### Data brief on crystals of the CsCl type: lattice parameter a, elastic constant C11 and elastic constant C44

For 11 crystals of the CsCl type, I give the lattice parameter a, elastic constant C11 and elastic constant C44 below. These are calculated values, obtained with MACE-MPA-0 as implemented in MACE.

<table>
<tr><th>crystal</th><th>a (Å)</th><th>C11 (GPa)</th><th>C44 (GPa)</th></tr>
<tr><td>AlIn</td><td>3.525</td><td>22.3</td><td>2.7</td></tr>
<tr><td>InCu</td><td>3.288</td><td>75.3</td><td>12.1</td></tr>
<tr><td>LaZn</td><td>3.763</td><td>61.2</td><td>30.9</td></tr>
<tr><td>TiPd</td><td>3.186</td><td>93.6</td><td>45.0</td></tr>
<tr><td>HfAu</td><td>3.405</td><td>119.8</td><td>57.1</td></tr>
<tr><td>AlCu</td><td>2.980</td><td>105.9</td><td>59.9</td></tr>
<tr><td>MgTi</td><td>3.375</td><td>64.0</td><td>66.2</td></tr>
<tr><td>InMo</td><td>3.342</td><td>161.4</td><td>73.4</td></tr>
<tr><td>NbCu</td><td>3.123</td><td>103.1</td><td>93.5</td></tr>
<tr><td>MnPt</td><td>3.115</td><td>174.5</td><td>114.3</td></tr>
<tr><td>CoSi</td><td>2.751</td><td>297.8</td><td>116.7</td></tr>
</table>

The elastic constant C11 and the lattice parameter a tend to move in opposite directions in this table. I note an exception in HfAu and InCu. The elastic constant C11 is 119.8 GPa for HfAu and 75.3 GPa for InCu, and the lattice parameter a is 3.405 Å and 3.288 Å, so the lattice parameter a of HfAu is larger. The largest lattice parameter a in the table belongs to LaZn, at 3.763 Å, and the smallest to CoSi, at 2.751 Å.